**Table of maximum gap near the Fermi level, change in volume per atom and distance to the site's neighbours: point defects in crystals that contain carbon**

For 10 point defects in crystals that contain carbon, the maximum gap near the Fermi level, change in volume per atom and distance to the site's neighbours were calculated with r2SCAN, using VASP. The values are collected below.

\begin{tabular}{lrrrrr}
\hline
crystal & crystal structure & defect & max. gap near the Fermi level (eV) & change in volume (\%) & mean distance to neighbours (Å) \\
\hline
CuCSN & R3m & 25\% Cd & 1.3 & 14.5 & 2.3066 \\
ScAlCO & R-3m & P-doped, cell of 32 atoms & 0.6 & 3.0 & 2.2556 \\
SnC & P6\_3mc & 6.25\% N & 0.5 & 0.3 & 2.2042 \\
Si7SnC8 & Cm & P-doped, cell of 32 atoms & 1.0 & 3.7 & 2.1935 \\
GeSiC2 & P-4m2 & In-doped, cell of 32 atoms & 1.6 & 2.2 & 2.1521 \\
SiC & P6\_3mc & 3.12\% P & 1.2 & 1.9 & 2.1454 \\
Si4SnC5 & R3m & N-doped, cell of 40 atoms & 0.4 & -0.4 & 1.9586 \\
TiSiC2 & P6\_3mc & V-doped, cell of 32 atoms & 1.3 & -0.9 & 1.9364 \\
Si5GeSnC5 & R3 & P-doped, cell of 24 atoms & 1.2 & 0.1 & 1.7828 \\
LiC & Immm & B-doped, cell of 32 atoms & 1.6 & 1.2 & 1.3640 \\
\hline
\end{tabular}

On the whole, the distance to the site's neighbours rises with the change in volume per atom: where the change in volume per atom is larger, the distance to the site's neighbours tends to be larger too. B-doped LiC and N-doped Si4SnC5 go the other way. Although the change in volume per atom of B-doped LiC is larger (1.2 % versus -0.4 %), its distance to the site's neighbours of 1.3640 Å is smaller than the 1.9586 Å found for N-doped Si4SnC5.